Table of density and volume per atom for crystals of space group P-6

For 9 crystals of space group P-6, we report the density and volume per atom as obtained from calculations with MACE-MPA-0, run in MACE. The column with the mean atomic mass is taken from the formula of each crystal rather than from the calculations.

<table>
<tr><th>crystal</th><th>density (g/cm³)</th><th>volume per atom (Å³)</th><th>mean atomic mass (u)</th></tr>
<tr><td>V3Ga3N8</td><td>4.214</td><td>13.344</td><td>33.9</td></tr>
<tr><td>CaMgCuS3</td><td>2.935</td><td>21.129</td><td>37.4</td></tr>
<tr><td>Ta2NbV3N6</td><td>9.130</td><td>10.483</td><td>57.6</td></tr>
<tr><td>La3YCl12</td><td>3.622</td><td>26.675</td><td>58.2</td></tr>
<tr><td>Mn3Ni3SbP2</td><td>7.523</td><td>12.867</td><td>58.3</td></tr>
<tr><td>HfMoCN</td><td>10.492</td><td>11.889</td><td>75.1</td></tr>
<tr><td>TaNbN2</td><td>10.924</td><td>11.472</td><td>75.5</td></tr>
<tr><td>La2I3Br3</td><td>5.097</td><td>36.579</td><td>112.3</td></tr>
<tr><td>Pt6Si2Ge</td><td>15.872</td><td>15.104</td><td>144.4</td></tr>
</table>

Among the crystals listed, the highest density belongs to Pt6Si2Ge (15.872 g/cm³) and the lowest density to CaMgCuS3 (2.935 g/cm³). Across the table, crystals with a higher density tend to have a higher mean atomic mass as well, although the trend is not strict.

Set against La2I3Br3, Ta2NbV3N6 breaks the pattern: with 9.130 g/cm³ its density is higher than the 5.097 g/cm³ of La2I3Br3, but with 57.6 u its mean atomic mass is lower than the 112.3 u of La2I3Br3. Although the atoms of La2I3Br3 are heavier on average than those of Ta2NbV3N6, La2I3Br3 has the lower density. Density is the mean atomic mass divided by the volume per atom, and the volume per atom of La2I3Br3, 36.579 Å³, is larger than the 10.483 Å³ of Ta2NbV3N6, which is enough to explain the result.

It should be kept in mind that calculations like these cannot tell whether all of the crystals can be made, and some of them have so far existed only on paper.